**Poisson's ratio, lattice parameter b, lattice parameter c and Young's modulus for a set of crystals of space group P2/m that contain nitrogen**

Here are 6 crystals of space group P2/m that contain nitrogen with their Poisson's ratio, lattice parameter b, lattice parameter c and Young's modulus. None of these numbers were measured. They come from SevenNet-0 calculations run in SevenNet 0.13.0.

```
crystal,Poisson's ratio,b (Å),c (Å),Young's modulus (GPa)
Zr2HfN3,0.336,3.243,7.955,262.94
ZrW2MoN4,0.352,2.887,5.791,315.94
HfMo3N4,0.329,2.903,5.728,337.76
ZrHf2NbN4,0.360,3.191,5.636,237.68
HfTiTa2N4,0.371,3.087,5.584,234.34
HfTiTaNbN4,0.363,3.108,5.573,229.15
```

There is a clear trend. A higher Poisson's ratio tends to come with a lower Young's modulus. A few crystals may break it. The tendency does not hold for ZrW2MoN4 and Zr2HfN3. With 0.352 against 0.336, ZrW2MoN4 has the higher Poisson's ratio, but with 315.94 GPa against 262.94 GPa, its Young's modulus is higher. The Poisson's ratio ranges from 0.329 for HfMo3N4 up to 0.371 for HfTiTa2N4.